# Point defects in crystals that contain oxygen: maximum gap near the Fermi level and maximum atomic spin moment

The table lists the maximum gap near the Fermi level and maximum atomic spin moment of 7 point defects in crystals that contain oxygen, calculated with AM05 in VASP. Structural relaxation preceded these calculations and used PBE.

| crystal | crystal structure | defect | max. gap near the Fermi level (eV) | max. spin moment of an atom (μB) |
|---|---|---|---|---|
| Hf2SiGeO8 | I-4 | Ta-doped, cell of 24 atoms | 3.56 | 0.672 |
| ScInO3 | R32 | Sc vacancy, cell of 39 atoms | 2.70 | 0.380 |
| ScBO3 | R-3c | 8.33% N | 2.54 | 0.525 |
| YTaO4 | P2/c | Ta vacancy, cell of 23 atoms | 3.17 | 0.907 |
| Y2Si2O7 | C2/m | Y interstitial, cell of 34 atoms | 3.86 | 0.176 |
| GaIn3O6 | R3 | In vacancy (site 1 of 3), cell of 39 atoms | 1.18 | 0.381 |
| Na5Ag3O4 | I4/mmm | Na vacancy (10-fold site), cell of 23 atoms | 0.55 | 0.210 |

No clear link between the maximum atomic spin moment and the maximum gap near the Fermi level appears in these data. The largest maximum gap near the Fermi level is found for the Y interstitial in Y2Si2O7 and the smallest for the Na vacancy in Na5Ag3O4, with 3.86 eV and 0.55 eV.